The workflow computed band gaps for 7 crystals of space group P6_3/m. It used WC as the method and GPAW 26.7.0 as the program. The results are collected in the following table. Structure relaxation was done in a separate step with PBEsol. The mean atomic mass is fixed by the composition. The calculations play no part in it.

| crystal | mean atomic mass (u) | band gap (eV) |
|---|---|---|
| TlFe3Te3 | 107.82 | 0.0 |
| TlMo3Se3 | 104.16 | 0.0 |
| TlNi3Te3 | 109.04 | 0.0 |
| ScCl3 | 37.83 | 3.1 |
| LuCl3 | 70.33 | 3.8 |
| YCl3 | 48.81 | 4.0 |
| Si3N4 | 20.04 | 4.2 |

As a rule, the band gap is smaller in crystals whose mean atomic mass is higher. LuCl3 and ScCl3 are an example of an exception. Although the mean atomic mass of LuCl3 is higher, at 70.33 u against 37.83 u, its band gap is larger, at 3.8 eV against 3.1 eV. Consider the 3 crystals that contain thallium. Their band gap averages 0.0 eV. The remaining crystals average 3.8 eV.